### Arsenic vacancies and their calculated maximum gap near the Fermi level and outward shift of the neighbours

For 8 arsenic vacancies, the following table gives the maximum gap near the Fermi level and outward shift of the neighbours as calculated with PBEsol in Quantum ESPRESSO 7.5.

```json
[
  {"crystal": "TiCoAs", "crystal structure": "half-Heusler", "defect": "As vacancy, cell of 23 atoms", "max. gap near the Fermi level (eV)": 0.39, "mean outward shift of neighbours (Å)": 0.04},
  {"crystal": "InAs", "crystal structure": "zinc blende", "defect": "As vacancy, cell of 31 atoms", "max. gap near the Fermi level (eV)": 0.34, "mean outward shift of neighbours (Å)": -0.31},
  {"crystal": "BAsO4", "crystal structure": "I-4", "defect": "As vacancy, cell of 29 atoms", "max. gap near the Fermi level (eV)": 2.21, "mean outward shift of neighbours (Å)": -0.42},
  {"crystal": "BaZnAsF", "crystal structure": "P4/nmm", "defect": "As vacancy, cell of 31 atoms", "max. gap near the Fermi level (eV)": 0.59, "mean outward shift of neighbours (Å)": -0.16},
  {"crystal": "In4AsP3", "crystal structure": "Amm2", "defect": "As vacancy, cell of 31 atoms", "max. gap near the Fermi level (eV)": 0.42, "mean outward shift of neighbours (Å)": -0.32},
  {"crystal": "AlGaAsP", "crystal structure": "R3m", "defect": "As vacancy, cell of 27 atoms", "max. gap near the Fermi level (eV)": 0.89, "mean outward shift of neighbours (Å)": -0.30},
  {"crystal": "Al2AsP", "crystal structure": "R3m", "defect": "As vacancy, +4.5% biaxial strain in the (0001) plane, cell of 27 atoms", "max. gap near the Fermi level (eV)": 1.15, "mean outward shift of neighbours (Å)": -0.15},
  {"crystal": "GaIn3As2P2", "crystal structure": "Amm2", "defect": "As vacancy (next to 4 In), cell of 31 atoms", "max. gap near the Fermi level (eV)": 0.21, "mean outward shift of neighbours (Å)": -0.38}
]
```

Comparing the outward shift of the neighbours with the maximum gap near the Fermi level, we see no consistent pattern in this table. For the crystals that contain indium, 3 in number, the mean outward shift of the neighbours is −0.34 Å, while the remaining crystals average −0.20 Å.